### Table: density, Poisson's ratio and transverse speed of sound of crystals of space group P-6

The table below lists 16 crystals of space group P-6 with their density, Poisson's ratio and transverse speed of sound. All values were calculated with PET-OMat-S in UPET. Bear in mind that some of these crystals exist only on paper, and calculations like these don't show which ones can be made.

```
crystal,density (g/cm³),Poisson's ratio,transverse speed of sound (km/s)
Hf3Ge3N8,6.88,0.3856,2.254
Pd6SiGe2,9.89,0.3714,2.062
Hf3Si3N8,6.35,0.3712,2.610
Zr3Si3N8,4.03,0.3708,3.023
Hf3Ru3BiP2,12.13,0.3265,2.279
HfCrN2,10.03,0.3002,3.233
Co6SiGe2,8.45,0.2973,3.169
TaNbC2,10.03,0.2957,3.415
Ti3Co3SiGe2,6.74,0.2937,3.454
HfMoN2,10.80,0.2892,3.527
Ta3NbV2N6,10.43,0.2788,3.827
TaNb2V3N6,7.83,0.2773,4.429
ZrHf2W3N6,12.67,0.2767,3.390
HfWN2,13.79,0.2743,3.300
Ta3Nb2VN6,10.58,0.2718,3.813
Sr6AlGaN6,4.28,0.2461,2.899
```

TaNb2V3N6 has the highest transverse speed of sound of all entries (4.429 km/s), while Pd6SiGe2 has the lowest (2.062 km/s). The transverse speed of sound and the Poisson's ratio tend to move in opposite directions: where the transverse speed of sound is higher, the Poisson's ratio is usually lower.

This does not hold for Ti3Co3SiGe2 and Sr6AlGaN6. The transverse speed of sound of Ti3Co3SiGe2 is higher (3.454 km/s against 2.899 km/s), but its Poisson's ratio of 0.2937 is higher than the 0.2461 of Sr6AlGaN6. The tendency also breaks down for HfMoN2 and HfWN2. Although HfMoN2 has a higher transverse speed of sound than HfWN2, 3.527 km/s versus 3.300 km/s, its Poisson's ratio of 0.2892 is higher than the 0.2743 of HfWN2. Along HfCrN2 3.233 km/s, HfMoN2 3.527 km/s, HfWN2 3.300 km/s, where one element is replaced by the next one down its group, the transverse speed of sound does not follow a single direction. Among the entries, 3 crystals contain vanadium. Their transverse speed of sound averages 4.023 km/s, and that of the other crystals 2.970 km/s.